The table below lists the defect formation energy and density of states near the Fermi level of 13 point defects in crystals that contain boron, all calculated with r2SCAN in GPAW.

\begin{tabular}{lrrrr}
\hline
crystal & crystal structure & defect & defect formation energy (eV) & DOS within 0.4 eV of the Fermi level (states/eV per atom) \\
\hline
HfTiB4 & P6/mmm & Ti vacancy, cell of 23 atoms & 5.63 & 0.16 \\
RuB2 & Pmmn & C interstitial, cell of 25 atoms & 5.46 & 0.25 \\
VB2 & P6/mmm & N interstitial, cell of 25 atoms & 5.26 & 0.36 \\
MoB2 & P6/mmm & C interstitial, cell of 25 atoms & 4.51 & 0.33 \\
RuReB4 & P-6m2 & Ru vacancy, cell of 23 atoms & 4.10 & 0.25 \\
YB2C2 & P4/mbm & C vacancy, cell of 39 atoms & 3.58 & 0.17 \\
LaB6 & Pm-3m & B vacancy, cell of 27 atoms & 2.84 & 0.16 \\
OsB2 & Pmmn & Os vacancy, cell of 23 atoms & 2.72 & 0.22 \\
YB6 & Pm-3m & B vacancy, cell of 27 atoms & 2.41 & 0.14 \\
NbB2 & P6/mmm & H interstitial, cell of 25 atoms & 2.40 & 0.31 \\
AlMoB & Cmcm & Al vacancy, cell of 29 atoms & 1.49 & 0.23 \\
InBP2 & R3m & B-on-P antisite (4-fold site), cell of 28 atoms & 1.30 & 0.15 \\
WB2 & P6\_3/mmc & W vacancy, cell of 47 atoms & 0.99 & 0.25 \\
\hline
\end{tabular}

Knowing the density of states near the Fermi level of a crystal in this table does not tell us much about its defect formation energy. The N interstitial in VB2 comes out with the highest density of states near the Fermi level in the table, 0.36 states/eV per atom, while the B vacancy in YB6 has the lowest, 0.14 states/eV per atom.